Crystals of space group Pmc2_1 that contain platinum: calculated density of states near the Fermi level, lattice parameter c and density

In this example we consider 10 crystals of space group Pmc2_1 that contain platinum. For each of them the density of states near the Fermi level, lattice parameter c and density were calculated at the PBEsol level using VASP, and the results are collected in the following table.

```
crystal   DOS within 0.2 eV of the Fermi level (states/eV per atom)   c (Å)  density (g/cm³)
VPdPtSi                                                         0.9  4.7228             11.3
CoPtSi2                                                         0.2  5.2673              9.9
PtIrSi2                                                         0.1  5.4370             12.7
HfAl2Pt                                                         0.6  5.0501             10.7
Al2CoPt                                                         0.6  5.1837              9.5
Pt2SiPb                                                         0.4  5.2232             13.4
Pt2SiGe                                                         0.2  5.6582             13.1
NiPtSiGe                                                        0.3  5.4137             10.5
NbAl2Pt                                                         0.5  4.8349              9.1
Pt2SiSn                                                         0.2  5.8107             12.8
```

The lattice parameter c ranges from 4.7228 Å for VPdPtSi to 5.8107 Å for Pt2SiSn. Broadly speaking, the density of states near the Fermi level decreases as the lattice parameter c increases in this set, so that a larger lattice parameter c generally means a lower density of states near the Fermi level.

The tendency does not hold for every pair. Compare Pt2SiSn and PtIrSi2: Pt2SiSn has the larger lattice parameter c (5.8107 Å against 5.4370 Å), while its density of states near the Fermi level is higher (0.2 states/eV per atom against 0.1 states/eV per atom). The series Pt2SiGe 5.6582 Å, Pt2SiSn 5.8107 Å, Pt2SiPb 5.2232 Å is instructive. Only one element changes, moving down a group of the periodic table, but the lattice parameter c does not change in one direction throughout.